The table lists formation energy and Poisson's ratio for 9 crystals that contain sulfur. I calculated every value with PET-MAD-S 1.6, running UPET 0.3.1.

\begin{tabular}{lrrr}
\hline
crystal & structure & formation energy (eV/atom) & Poisson's ratio \\
\hline
AlGaTeS2 & P4\_3 & -0.90 & 0.2046 \\
Be6TeS5 & Cm & -1.07 & 0.2247 \\
HfSnS4 & Imma & -1.14 & 0.2413 \\
AlS & Pnnm & -0.99 & 0.2573 \\
Mg3AlBS6 & Pmn2\_1 & -1.32 & 0.2892 \\
Zn4TeSe2S & Pm & -0.80 & 0.2897 \\
Pb5Se4S & Immm & -0.69 & 0.2976 \\
CdSn2PbS4 & P4/mmm & -0.54 & 0.2996 \\
Hg6SeS5 & P3m1 & -0.23 & 0.3892 \\
\hline
\end{tabular}

There is a tendency for a higher Poisson's ratio to come with a higher formation energy. Mg3AlBS6 doesn't follow this. Its Poisson's ratio is higher than that of AlGaTeS2 (0.2892 against 0.2046), yet its formation energy, -1.32 eV/atom, is lower than the -0.90 eV/atom of AlGaTeS2.